This memo collects calculated lattice parameter a, density and formation energy for 8 crystals of space group P-62m that contain antimony. The calculations were run with PBEsol in Quantum ESPRESSO 7.5. The mean atomic mass is taken from the formula of each crystal and was not calculated.

\begin{tabular}{lrrrr}
\hline
crystal & a (Å) & density (g/cm³) & formation energy (eV/atom) & mean atomic mass (u) \\
\hline
Mn2NiAuSb2 & 6.87 & 9.5 & 0.1958 & 101.51 \\
Mn2NiPtSb2 & 6.68 & 10.0 & 0.0256 & 101.19 \\
Mn2NiPdSb2 & 6.67 & 8.6 & -0.0147 & 86.42 \\
V3Sb2Se3 & 7.16 & 6.8 & -0.1854 & 79.16 \\
Zr6InCoSb & 7.90 & 7.5 & -0.4515 & 93.65 \\
Zr6AlCoSb & 7.83 & 6.9 & -0.4817 & 83.89 \\
Hf6FeSb2 & 7.67 & 12.7 & -0.4916 & 152.26 \\
Sc6FeSb2 & 7.55 & 5.0 & -0.6201 & 63.23 \\
\hline
\end{tabular}

In most cases, a larger lattice parameter a goes together with a lower formation energy. One exception: Zr6InCoSb has a larger lattice parameter a than Sc6FeSb2 (7.90 Å against 7.55 Å), while the formation energy of Zr6InCoSb is higher (-0.4515 eV/atom against -0.6201 eV/atom). At the upper end of the lattice parameter a values is Zr6InCoSb, with 7.90 Å. At the lower end is Mn2NiPdSb2, with 6.67 Å.